Table of elastic constant C44 and Young's modulus for crystals that contain calcium

Values of elastic constant C44 and Young's modulus for 17 crystals that contain calcium are given below. They were computed with MACE using MACE-MPA-0.

```
crystal        structure  C44 (GPa)  Young's modulus (GPa)
BaCaTi2O6          Fm-3m      112.9                  266.0
CaHfB4C4            P4/m       49.0                  252.9
CaTi2SnO6          Fm-3m       90.5                  244.2
Ca2TiSnO6         P4/mmm       82.2                  233.9
CaMgSi2O6            R-3       34.7                  184.4
CaTa3Pb2O9        P4/mmm       45.6                  173.9
SrCaO2              R-3m       62.6                  151.9
CaTaFe4            F-43m       56.3                  124.5
CaNi3C             Pm-3m       28.0                  111.6
Ca2ZnO3            P-3m1       51.2                  107.8
Ca3GaO             Pm-3m       44.5                   77.5
Ca4Te3Se           Pm-3m       22.7                   65.0
CaZn2SbAs           P3m1       15.8                   54.9
BaCaAl4Si2Pb2       P3m1       12.5                   37.7
CaCdHg6S8          P-42m       18.0                   34.3
CaEu             WC type        7.5                   24.1
CaZnTeSe            P3m1        4.3                   20.6
```

Among the crystals listed, Young's modulus is highest for BaCaTi2O6 and lowest for CaZnTeSe, with 266.0 GPa and 20.6 GPa respectively. A higher Young's modulus mostly goes with a higher elastic constant C44. CaMgSi2O6 and Ca2ZnO3 do not follow this tendency. The Young's modulus of CaMgSi2O6 is higher (184.4 GPa vs. 107.8 GPa), yet its elastic constant C44 is lower than that of Ca2ZnO3 (34.7 GPa vs. 51.2 GPa). A further exception is CaHfB4C4, which has the higher Young's modulus (252.9 GPa against 151.9 GPa for SrCaO2), yet its elastic constant C44 is lower than that of SrCaO2 (49.0 GPa against 62.6 GPa). For the 3 entries that contain titanium, the mean Young's modulus is 248.0 GPa. It is 101.5 GPa for all other entries.